## Calculated lattice parameters a for crystals of space group Im-3

This page collects calculated lattice parameters a for 9 crystals of space group Im-3. The calculations used PBEsol in CP2K. The mean atomic mass is not a calculated result. It follows from the formula.

| crystal | mean atomic mass (u) | a (Å) |
|---|---|---|
| IrBi3 | 205 | 9.80 |
| IrSb3 | 139 | 9.39 |
| CaOs4Sb12 | 133 | 9.44 |
| CaRu4Sb12 | 112 | 9.41 |
| IrAs3 | 104 | 8.55 |
| CaCu4Sb12 | 103 | 9.53 |
| CaFe4Sb12 | 101 | 9.20 |
| SrCu7O12 | 36 | 7.30 |
| SrMn7O12 | 33 | 7.40 |

Of all entries, IrBi3 has the largest lattice parameter a, 9.80 Å. SrCu7O12 has the smallest one, 7.30 Å. Where the lattice parameter a is larger, the mean atomic mass is usually higher too. CaCu4Sb12 and IrSb3 go against this tendency. CaCu4Sb12 has the larger lattice parameter a (9.53 Å against 9.39 Å), but its mean atomic mass is lower (103 u against 139 u). Averaged over the 5 crystals that contain antimony, the lattice parameter a is 9.39 Å. For the rest it is 8.26 Å.